## Mean nearest-neighbour distance and density of states near the Fermi level in films that contain silicon, computed values

The table lists mean nearest-neighbour distance and density of states near the Fermi level for 18 films that contain silicon, all calculated at the PBEsol level with VASP.

| crystal | crystal structure | film | mean nearest-neighbour distance (Å) | DOS within 0.2 eV of the Fermi level (states/eV per atom) |
|---|---|---|---|---|
| AlCo2Si2(11-20) | P-3m1 | 5.8 Å | 2.28 | 0.593 |
| Rh3Si2(0001) | P-3m1 | 10.1 Å | 2.39 | 0.546 |
| TaSi2(001) | I4/mmm | 8.2 Å | 2.54 | 0.386 |
| Cu3Ag3Si2(100) | – | 7 Å, Ag at the surface | 2.48 | 0.360 |
| CoCuSi4(11-20) | R-3m | 5.8 Å | 2.32 | 0.512 |
| CaSi2(10-11) | R-3m | 12.9 Å | 2.58 | 0.414 |
| Pt2Si(10-10) | P-62m | 16.9 Å | 2.41 | 0.235 |
| WSiC2(11-20) | R3m | 9.3 Å | 1.90 | 0.410 |
| NbWSi2As2(100) | – | 8 Å, As at the surface | 2.63 | 0.513 |
| AlNi2Si(110) | – | 8 Å, Si at the surface | 2.41 | 0.443 |
| PdPtSi2(010) | Pmn2_1 | 11.1 Å | 2.41 | 0.308 |
| MoSi3C4(11-20) | P3m1 | 4.6 Å | 1.84 | 0.289 |
| Ni4Au2SiSn(110) | – | 9 Å, Si at the surface | 2.46 | 0.692 |
| CoNiSi2(100) | P2_1 | 13.2 Å | 2.26 | 0.346 |
| TiSiGe(100) | C2/m | 20.6 Å | 2.52 | 0.342 |
| NiSi(100) | Pnma | 12.8 Å | 2.26 | 0.427 |
| TiWSi4(010) | Amm2 | 6.7 Å | 2.51 | 0.593 |
| W3Si4Ge2(001) | C2/m | 4.5 Å | 2.50 | 0.497 |

The mean nearest-neighbour distance and the density of states near the Fermi level do not follow each other in any clear way here.